How crystals that contain gallium compare in minimum direct gap and effective electron mass

For 14 crystals that contain gallium, we calculated the minimum direct gap and effective electron mass. The calculations used PBE and were carried out in CP2K. The atomic positions and cells come from an earlier relaxation with PBEsol. The mean atomic mass is not a computed result. It follows directly from each formula.

| crystal | structure | mean atomic mass (u) | minimum direct gap (eV) | electron mass (mₑ) |
|---|---|---|---|---|
| AlGaIn2S6 | P-6m2 | 52 | 0.415 | 0.096 |
| YGaN2 | P3m1 | 47 | 1.169 | 0.143 |
| AlGa4InP6 | R3 | 51 | 1.313 | 0.148 |
| Al2Ga4AsP5 | Cm | 47 | 1.398 | 0.159 |
| Al6GaSb7 | I-4m2 | 77 | 0.986 | 0.159 |
| YAlGa2N4 | P3m1 | 39 | 2.097 | 0.226 |
| YGaN2 | P-3m1 | 47 | 0.625 | 0.241 |
| ScAlGa2N4 | P3m1 | 33 | 2.643 | 0.261 |
| GaAlN2 | Pm | 31 | 2.324 | 0.286 |
| Sc3AlGaN5 | Cm | 30 | 1.408 | 0.362 |
| ScAlGa2N4 | R3m | 33 | 2.000 | 0.387 |
| Sc2AlGaCd2O8 | Pm | 39 | 2.084 | 0.391 |
| ScAlGaInS6 | R3 | 45 | 1.375 | 0.404 |
| AlGaBN3 | P3m1 | 25 | 3.310 | 0.410 |

At the top of the effective electron mass scale sits AlGaBN3, with 0.410 mₑ. At the bottom sits AlGaIn2S6, with 0.096 mₑ. In most cases, the crystals with the higher mean atomic mass show the smaller effective electron mass.

ScAlGaInS6 and GaAlN2 break the pattern. The mean atomic mass of ScAlGaInS6, 45 u, is higher than the 31 u of GaAlN2. Even so, its effective electron mass is larger: 0.404 mₑ against 0.286 mₑ. One more pair runs against the pattern, Al6GaSb7 and YGaN2 (P3m1). Of the two, Al6GaSb7 has the higher mean atomic mass, 77 u against 47 u. Its effective electron mass is still larger, at 0.159 mₑ compared with 0.143 mₑ for YGaN2 (P3m1). On average, the effective electron mass is 0.361 mₑ for the 5 crystals that contain scandium. For the rest, it is 0.208 mₑ.